Calculated maximum zone-centre phonon frequency without LO shift and lattice parameter a of crystals of space group Pmm2 that contain phosphorus

Below you will find 15 crystals of space group Pmm2 that contain phosphorus, each with its maximum zone-centre phonon frequency without LO shift and lattice parameter a. These numbers were calculated, not measured: the method is PET-OMat-S, and the program is UPET 0.3.1.

```
crystal      max. phonon at Γ, no LO shift (cm⁻¹)  a (Å)
B3AsP2                                     777.99  3.282
AlBSbP                                     591.12  3.462
Al8As7P                                    410.78  4.034
Al4Sb3P                                    384.90  4.273
Nb4AsP3                                    365.05  3.377
Cu3BiP                                     362.65  3.403
Cu3AsP                                     343.37  3.764
Cu3SbP                                     339.84  3.171
HfTiCuP3                                   322.94  3.442
Ga6Sb5P                                    319.39  4.315
ZnSnAsP                                    301.25  4.144
LuGaAsP                                    298.13  4.114
GaIn3Sb2AsP                                284.07  4.407
InTlAsP                                    273.87  4.341
In4Sb2AsP                                  264.77  4.494
```

The lattice parameter a runs from 3.171 Å for Cu3SbP up to 4.494 Å for In4Sb2AsP. Crystals with a higher maximum zone-centre phonon frequency without LO shift mostly have a smaller lattice parameter a.

Here is one case that does not fit: the maximum zone-centre phonon frequency without LO shift is 591.12 cm⁻¹ for AlBSbP and 339.84 cm⁻¹ for Cu3SbP, while the lattice parameter a is 3.462 Å for AlBSbP and 3.171 Å for Cu3SbP, so AlBSbP has the larger lattice parameter a of the two. Al4Sb3P and HfTiCuP3 are another exception: Al4Sb3P has the higher maximum zone-centre phonon frequency without LO shift (384.90 cm⁻¹ against 322.94 cm⁻¹), yet its lattice parameter a is larger than that of HfTiCuP3 (4.273 Å against 3.442 Å). For Cu3AsP 3.764 Å, Cu3SbP 3.171 Å, Cu3BiP 3.403 Å, where one element moves down its group and the rest stays the same, the lattice parameter a does not follow a single direction. The crystals that contain indium, 3 in all, have a mean lattice parameter a of 4.414 Å, while the other crystals have a mean of 3.732 Å. HfTiCuP3 and Ga6Sb5P have nearly the same maximum zone-centre phonon frequency without LO shift (322.94 cm⁻¹ and 319.39 cm⁻¹), but clearly different values of the lattice parameter a: 3.442 Å and 4.315 Å.

A word of caution: whether all of these crystals can be made is not something these calculations can show. Some of them are only on paper.